## Computed change in volume per atom and distance to the site's neighbours of point defects in crystals that contain tin

For 13 point defects in crystals that contain tin, the change in volume per atom and distance to the site's neighbours were computed with GPAW 26.7.0 using PBE+D3(BJ). The values are collected in the table below.

```
crystal     crystal structure                      defect  change in volume (%)  mean distance to neighbours (Å)
Sn3Se5S                  P3m1   I-doped, cell of 36 atoms                 2.689                             3.05
Sn2Te2SeS                P3m1                      25% Bi                 1.688                             2.93
Sn2SeS3                  P3m1  Br-doped, cell of 24 atoms                 2.038                             2.87
SnSe2               CdI2 type  Sb-doped, cell of 27 atoms                 0.362                             2.77
ReMoSn2S8                Pmm2  Bi-doped, cell of 24 atoms                 1.205                             2.73
SnSeS                    P3m1  As-doped, cell of 24 atoms                −1.951                             2.72
ZrSnSeS3                 P3m1  Bi-doped, cell of 24 atoms                 1.434                             2.71
ZrSnS4                   P2/m                       25% P                −4.558                             2.64
TiNbSn2S8                P3m1                    12.5% As                −0.748                             2.63
Sn3Se2S4                P-3m1  Nb-doped, cell of 36 atoms                −1.069                             2.49
Zr2Sn2SeS7               P3m1  Al-doped, cell of 36 atoms                −2.958                             2.45
ZnSnSe2                   R3m                      25% Al                −0.492                             2.39
BaSnF4                 P4/nmm  Sb-doped, cell of 24 atoms                −2.963                             2.16
```

A larger change in volume per atom generally goes along with a larger distance to the site's neighbours in this table. The tendency is not without exceptions. Thus ZnSnSe2 with 25% Al has a larger change in volume per atom than ZrSnS4 with 25% P (−0.492 % against −4.558 %), yet its distance to the site's neighbours is smaller: 2.39 Å compared with 2.64 Å. A further exception is provided by Bi-doped ZrSnSeS3 and Sb-doped SnSe2. Although Bi-doped ZrSnSeS3 has the larger change in volume per atom (1.434 % against 0.362 %), its distance to the site's neighbours is smaller than that of Sb-doped SnSe2 (2.71 Å against 2.77 Å).